Gap between filled and empty levels, distance to the site's neighbours and change in volume per atom of germanium-doped crystals

I ran LDA calculations in CP2K 2026.2 for 8 germanium-doped crystals, and the table gives the resulting gap between filled and empty levels, distance to the site's neighbours and change in volume per atom.

| crystal | crystal structure | defect | gap between filled and empty levels (eV) | mean distance to neighbours (Å) | change in volume (%) |
|---|---|---|---|---|---|
| AlIn2Sb2As | P3m1 | Ge-doped, +2% biaxial strain in the (0001) plane, cell of 24 atoms | 0.0 | 2.645 | -0.710 |
| GaInSbAs | P3m1 | Ge-doped, cell of 36 atoms | 0.0 | 2.527 | -0.325 |
| Sn2SeS3 | P3m1 | Ge-doped, cell of 24 atoms | 0.3 | 2.504 | -1.666 |
| AlGa2InAs4 | Pm | Ge-doped, cell of 32 atoms | 0.0 | 2.482 | 0.989 |
| Si | R-3 | Ge-doped, cell of 32 atoms | 0.0 | 2.404 | 0.408 |
| ZnSnP2 | I-42d | Ge-doped, cell of 40 atoms | 1.0 | 2.335 | -1.170 |
| SiPbC2 | P3m1 | Ge-doped, cell of 48 atoms | 0.4 | 2.043 | 0.473 |
| SnSe2O6 | Pa-3 | Ge-doped, cell of 36 atoms | 3.4 | 1.873 | -4.250 |

Taking only the 3 crystals that contain tin, I got a mean gap between filled and empty levels of 1.6 eV. The others gave a mean of 0.1 eV. Crystals with a larger distance to the site's neighbours mostly had a smaller gap between filled and empty levels. Ge-doped Sn2SeS3 and Ge-doped Si did not fit this. The distance to the site's neighbours of Ge-doped Sn2SeS3 was larger (2.504 Å against 2.404 Å), but its gap between filled and empty levels was larger, 0.3 eV against 0.0 eV.